Results for crystals of two elements: volume per atom and product of resistivity and mean free path

This table holds calculated values of volume per atom and product of resistivity and mean free path for 18 crystals of two elements. The calculations used r2SCAN+rVV10 and were run in the unnamed plane-wave code.

| crystal | structure | volume per atom (Å³) | resistivity × mean free path (×10⁻¹⁶ Ω m²) |
|---|---|---|---|
| InNi3 | I4/mmm | 12.45 | 9.325 |
| CoSi2 | fluorite | 12.45 | 9.313 |
| CoW | P4/mmm | 12.75 | 7.753 |
| LiPd | CsCl type | 12.76 | 9.995 |
| CuPd | CsCl type | 13.05 | 9.414 |
| Al2Ni | P2_1/m | 13.19 | 12.791 |
| CuW | P4/mmm | 13.57 | 7.617 |
| AlPd | CsCl type | 14.09 | 8.032 |
| Al2Cu | P2_1/m | 14.10 | 9.366 |
| Al5Ni | C2/m | 14.45 | 8.941 |
| RhW | P4/mmm | 14.51 | 7.788 |
| IrW | P4/mmm | 14.77 | 8.224 |
| AgPd | P4/nmm | 15.72 | 9.443 |
| AgPd | P4/mmm | 15.72 | 9.531 |
| InAg3 | I4/mmm | 17.97 | 8.952 |
| CuSn2 | fluorite | 21.78 | 8.519 |
| AuSn2 | R-3m | 24.63 | 11.187 |
| AgSn2 | R-3m | 24.94 | 9.511 |

The product of resistivity and mean free path is largest for Al2Ni at 12.791 ×10⁻¹⁶ Ω m² and smallest for CuW at 7.617 ×10⁻¹⁶ Ω m². Knowing the product of resistivity and mean free path of a crystal here says little about its volume per atom. The 4 crystals that contain tungsten have a mean product of resistivity and mean free path of 7.846 ×10⁻¹⁶ Ω m², the others one of 9.594 ×10⁻¹⁶ Ω m². The series CoW 7.753 ×10⁻¹⁶ Ω m², RhW 7.788 ×10⁻¹⁶ Ω m², IrW 8.224 ×10⁻¹⁶ Ω m² replaces one element by the next heavier one in its group. The product of resistivity and mean free path grows each time. A similar product of resistivity and mean free path does not guarantee a similar volume per atom. AgPd (P4/nmm) and AgSn2 have products of resistivity and mean free path of 9.443 ×10⁻¹⁶ Ω m² and 9.511 ×10⁻¹⁶ Ω m² but volumes per atom of 15.72 Å³ and 24.94 Å³.